### Calculated volume per atom and density of crystals of space group C2/m

I used UPET with PET-OMAD-S to calculate the volume per atom and density for 7 crystals of space group C2/m. The table gives the values I obtained. The mean atomic mass in the table is not a result of my calculations. It follows directly from the formula of each crystal.

```
crystal	mean atomic mass (u)	volume per atom (Å³)	density (g/cm³)
TiSi3O8	21.68	8.45	4.259
Al5Co2	36.11	13.43	4.465
VWSn2S8	60.72	21.44	4.702
SiGe3	61.49	21.97	4.647
Ge3Sn	84.15	25.67	5.444
Mg3Bi2	98.17	27.56	5.915
Pb7Bi4Se13	138.04	28.55	8.028
```

I found the highest density for Pb7Bi4Se13, at 8.028 g/cm³, while the lowest belongs to TiSi3O8, at 4.259 g/cm³. There is a rough trend in the table. The crystals with a larger volume per atom usually also have a higher density.

An example that breaks the pattern is SiGe3 compared with VWSn2S8. Its volume per atom (21.97 Å³) is larger than that of VWSn2S8 (21.44 Å³), and still its density (4.647 g/cm³) is lower than the 4.702 g/cm³ of VWSn2S8. The density follows from the mean atomic mass and the volume per atom: mass in u divided by volume in Å³, times 1.6605, gives the density in g/cm³.